Collected below are the density of states near the Fermi level, lattice parameter c and volume per atom of 6 crystals of space group P-3m1, obtained from PW91 calculations carried out with GPAW 26.7.0.

```
crystal,DOS within 0.2 eV of the Fermi level (states/eV per atom),c (Å),volume per atom (Å³)
SrAl2Si2,0.127,7.44,22.817
SiSn,0.290,7.17,27.498
Pt2Si3,0.451,5.90,16.448
In3Pt2,0.260,5.63,20.726
Ga3Pt2,0.232,5.31,17.041
Al3Pt2,0.177,5.25,16.355
```

In this set, knowing the lattice parameter c of a crystal says little about its density of states near the Fermi level. Of the crystals listed, Pt2Si3 has the highest density of states near the Fermi level, at 0.451 states/eV per atom, and SrAl2Si2 the lowest, at 0.127 states/eV per atom. Down the group, the density of states near the Fermi level climbs without interruption: Al3Pt2 0.177 states/eV per atom, Ga3Pt2 0.232 states/eV per atom, In3Pt2 0.260 states/eV per atom.